Below, the minimum direct gaps are listed for 7 crystals of three elements. These values were obtained from calculations with WC in PySCF. All structures used here had first been relaxed with PBE. Unlike the other columns, the mean atomic mass follows from the formula and not from the calculations.

| crystal | mean atomic mass (u) | minimum direct gap (eV) |
|---|---|---|
| SrTiO3 (cubic perovskite) | 36.7 | 2.127 |
| Cs2SnCl6 (Fm-3m) | 66.4 | 2.583 |
| Pb3TeSe2 (C2/m) | 151.2 | 0.457 |
| TiSiO4 (F-43m) | 23.3 | 4.149 |
| Cs2PbCl6 (Fm-3m) | 76.2 | 1.444 |
| HfSiO4 (F-43m) | 45.1 | 5.708 |
| ZrSiO4 (F-43m) | 30.6 | 5.167 |

The minimum direct gap ranges from 0.457 eV for Pb3TeSe2 to 5.708 eV for HfSiO4. The mean atomic mass and the minimum direct gap broadly run in opposite directions: the crystals with a higher mean atomic mass mostly have a smaller minimum direct gap. An exception is seen with HfSiO4 and TiSiO4: HfSiO4 has the higher mean atomic mass (45.1 u against 23.3 u), yet its minimum direct gap (5.708 eV) is larger than that of TiSiO4 (4.149 eV). The 3 crystals that contain silicon have a mean minimum direct gap of 5.008 eV, and the others one of 1.653 eV. When one element is exchanged for heavier members of the same group, as in TiSiO4 4.149 eV, ZrSiO4 5.167 eV, HfSiO4 5.708 eV, the minimum direct gap rises at each step.